**Computed values of formation energy and maximum atomic spin moment for crystals that contain palladium**

For 10 crystals that contain palladium, the formation energy and maximum atomic spin moment were calculated with PBE+U using VASP. The results are collected in the following table. The mean atomic mass listed in the table is not a calculated result. It follows directly from the chemical formula.

```
crystal             mean atomic mass (u)  formation energy (eV/atom)  max. spin moment of an atom (μB)
EuGaPd2 (Pnma)                    108.63                       −0.71                              6.72
Eu6Pd6Si17 (I-42m)                 69.92                       −0.21                              6.68
Ba5Eu2Pd13 (P-3m1)                118.70                       −0.57                              6.74
Gd2Ga10Pd (I4/mmm)                 86.01                       −0.41                              6.94
Sr3MnPdO6 (R-3c)                   47.29                       −2.43                              4.58
Ba2NiPdF9 (P2_1)                   46.98                       −2.99                              1.83
EuAl4Pd (Pmma)                     61.05                       −0.49                              6.72
Gd5In4Pd2 (Pbam)                  132.58                       −0.66                              7.08
Eu3Pd3Bi4 (I-43d)                 161.11                       −0.63                              6.73
Na2MnPdF7 (Imma)                   30.94                       −2.51                              4.48
```

The maximum atomic spin moment ranges from 1.83 μB for Ba2NiPdF9 to 7.08 μB for Gd5In4Pd2. Crystals with a higher mean atomic mass tend to have a larger maximum atomic spin moment as well. The tendency does not hold for Eu3Pd3Bi4 and Gd2Ga10Pd. Although the mean atomic mass of Eu3Pd3Bi4 is higher (161.11 u, compared with 86.01 u), its maximum atomic spin moment of 6.73 μB is smaller than the 6.94 μB of Gd2Ga10Pd.

It should be recorded that these results do not show which of the crystals can actually be prepared. Some are known only from calculation.